# Computed formation energy, effective electron mass and mean nearest-neighbour distance across crystals that contain lithium

We ran r2SCAN calculations in VASP for 18 crystals that contain lithium. The table gives the resulting formation energy, effective electron mass and mean nearest-neighbour distance for each of them. Whether all of these crystals can be made is not something calculations of this kind can answer. Some exist only on paper.

```
crystal	structure	formation energy (eV/atom)	electron mass (mₑ)	mean nearest-neighbour distance (Å)
LiZnF3	Pnma	-2.8162	0.55	1.9400
K3LiBr4	Pm-3m	-1.9390	0.42	3.2130
Li2SnTeO6	R3	-1.7944	0.47	1.9418
K2LiLuCl6	R-3m	-2.3444	0.71	2.6970
Li6SbAs	Amm2	-0.7705	0.30	2.5947
Li6VBr4Cl4	I4/mmm	-1.8729	1.42	2.5656
RbKLiInCl6	F-43m	-1.8945	0.55	2.7294
Li3Sb	Fm-3m	-0.7526	0.37	2.8308
LiAuTe4	P2/c	-0.3302	0.22	2.7109
Li2SnF6	P-31m	-3.0124	0.82	1.9875
LiIO4	I4_1/a	-0.7657	0.52	1.8372
Li2Se	antifluorite	-1.4328	0.38	2.5932
Li2ZrTeO6	R3	-2.3745	0.77	1.9474
Li6SbAs	P4/mmm	-0.7724	0.37	2.7141
Li2SO4	P2_1/c	-2.1046	0.64	1.5996
Li2MgSnS4	Pc	-1.2407	0.49	2.4115
Li2AlGaTeSe3	P1	-1.0716	0.34	2.4664
Cs3RbLi2In2Br12	R3m	-1.7339	0.60	2.9251
```

The highest formation energy belongs to LiAuTe4 and the lowest formation energy to Li2SnF6, with -0.3302 eV/atom and -3.0124 eV/atom respectively. The effective electron mass and the formation energy pull in opposite directions. A larger effective electron mass usually means a lower formation energy. Not every crystal fits, though. Li6VBr4Cl4 has an effective electron mass of 1.42 mₑ against 0.55 mₑ for LiZnF3, but its formation energy, at -1.8729 eV/atom, is higher than the -2.8162 eV/atom of LiZnF3. Averaged over the 3 crystals that contain antimony, the formation energy is -0.7652 eV/atom. For the others it is -1.7819 eV/atom.